The minimum optical phonon frequency, shear modulus and maximum zone-centre phonon frequency without LO shift shown here were calculated for 9 crystals that contain bismuth with MACE 0.3.16 at the MACE-MPA-0+D3(BJ) level.

| crystal | structure | min. optical phonon at Γ (cm⁻¹) | shear modulus (GPa) | max. phonon at Γ, no LO shift (cm⁻¹) |
|---|---|---|---|---|
| AgBiSbI | R3m | 31.59 | 6 | 126.99 |
| Bi4Sb2Se3 | P-3m1 | 25.75 | 16 | 144.57 |
| Bi2Sb4Te9 | Cm | 39.93 | 18 | 171.19 |
| BiSbTe2Se | P2_1/m | 44.89 | 18 | 173.98 |
| Bi2Sb2Te3Se3 | Pm | 45.07 | 16 | 179.65 |
| Bi2Sb2Te5S | C2/m | 37.63 | 18 | 182.27 |
| ScBiTeO2 | I4mm | 66.59 | 37 | 475.49 |
| BaSrBi4O12 | P2/m | 37.36 | 27 | 588.64 |
| NaBiO3 | R3c | 120.25 | 46 | 670.86 |

A higher maximum zone-centre phonon frequency without LO shift tends to come with a higher shear modulus. Bi2Sb2Te3Se3 and Bi2Sb4Te9 go against this. Bi2Sb2Te3Se3 has the higher maximum zone-centre phonon frequency without LO shift (179.65 cm⁻¹ against 171.19 cm⁻¹), yet its shear modulus, 16 GPa, is lower than that of Bi2Sb4Te9, 18 GPa. No crystal in the table exceeds the shear modulus of NaBiO3, 46 GPa, and none falls below that of AgBiSbI, 6 GPa. A mean shear modulus of 37 GPa holds for the 3 crystals that contain oxygen. The rest average 15 GPa. These results do not establish that all of the crystals can be synthesized, and some exist only as calculated structures.